For 17 point defects in crystals that contain copper we now have change in volume per atom, distance to the site's neighbours, maximum atomic spin moment and substitution energy, calculated at the HSE06 level in the unnamed code. They are all in the table.

```
crystal	crystal structure	defect	change in volume (%)	mean distance to neighbours (Å)	max. spin moment of an atom (μB)	substitution energy (eV)
AlCuO2	P6_3/mmc	Se-doped, cell of 32 atoms	5.240	2.1032	0.354	11.019
YCuO2	R-3m	P-doped, cell of 52 atoms	1.853	2.0088	0.279	6.334
CuPN2	I-42d	Se-doped, cell of 40 atoms	4.947	2.2041	0.210	4.345
MgCu2SiS4	Pmn2_1	Sb-doped, cell of 32 atoms	3.255	2.4886	0.174	2.917
CdCu2SiS4	Pmn2_1	Sb-doped, cell of 32 atoms	3.318	2.4907	0.183	2.886
ZnCu2SiS4	Pmn2_1	Sb-doped, cell of 32 atoms	3.310	2.4919	0.160	2.858
CuBSe2	I-42d	I-doped, cell of 32 atoms	2.359	2.4420	0.226	2.564
Cu2ZnSnSe4	I-42m	Re-doped, cell of 40 atoms	-1.062	2.3863	0.617	2.520
Mg2GaCuSe4	I-42m	As-doped, cell of 40 atoms	0.238	2.5049	0.253	2.239
Zn2AlCuTe4	I-42m	Pb-doped, cell of 40 atoms	2.079	2.9659	0.114	1.742
Cu2ZnSnS4	I-42m	W-doped, cell of 40 atoms	-0.776	2.3101	1.180	1.281
CdCu2GeS4	Pmn2_1	Br-doped, cell of 32 atoms	2.401	2.6582	0.223	1.173
MgCu2SiSe4	Pmn2_1	Cl-doped, cell of 32 atoms	1.163	2.6001	0.289	0.819
Cu3Sn	P6_3/mmc	Fe-doped, cell of 24 atoms	-2.057	2.6845	3.553	0.815
CuPt7	Fm-3m	Ni-doped, cell of 32 atoms	-0.928	2.7007	1.408	0.154
CuRh2Si	Heusler	Mn-doped, cell of 32 atoms	0.779	2.5423	4.177	-0.883
Cu2GeO4	I4_1/amd	Si-doped, cell of 28 atoms	-0.834	1.6477	0.762	-3.286
```

On the whole, crystals with a larger change in volume per atom have a smaller maximum atomic spin moment, though not every pair follows this. Compare Se-doped AlCuO2 with Pb-doped Zn2AlCuTe4: change in volume per atom is 5.240 % and 2.079 %, maximum atomic spin moment is 0.354 μB and 0.114 μB. So Se-doped AlCuO2 has the larger change in volume per atom but the larger maximum atomic spin moment.